Comparing ionisation energy and band gap in films with (001) faces

Using GPAW with PBE, the ionisation energy and band gap were calculated for 8 films with (001) faces. The table below shows what came out. The crystal structures used here were relaxed beforehand with a different method, PBEsol.

| crystal | crystal structure | film | ionisation energy (eV) | band gap (eV) |
|---|---|---|---|---|
| Li2CO3(001) | C2/c | 11.2 Å | 6.07 | 5.050 |
| Li3Cu2I5(001) | – | 15 Å, Cu at the surface | 4.30 | 0.435 |
| TiGe2O6(001) | C2 | 17.3 Å | 8.30 | 3.635 |
| SiO2(001) | rutile | 9.4 Å | 6.68 | 2.550 |
| OsSe2(001) | – | 9 Å, Se at the surface | 4.74 | 0.285 |
| YNbO4(001) | P2/c | 10.5 Å | 7.18 | 3.502 |
| MgGeO3(001) | C2/c | 5.1 Å | 6.36 | 2.858 |
| Sb2O3(001) | Pccn | 5.4 Å | 5.70 | 0.552 |

Among these crystals, the ionisation energy is highest for TiGe2O6(001), where it reaches 8.30 eV. It is lowest for Li3Cu2I5(001), at 4.30 eV. There is a tendency in the table: where the ionisation energy is higher, the band gap is usually larger as well. It is a tendency, not a strict law, so some crystals may not follow it. SiO2(001) does not follow this pattern. Its ionisation energy of 6.68 eV is higher than the 6.07 eV of Li2CO3(001), yet its band gap, 2.550 eV, is smaller than that of Li2CO3(001) (5.050 eV).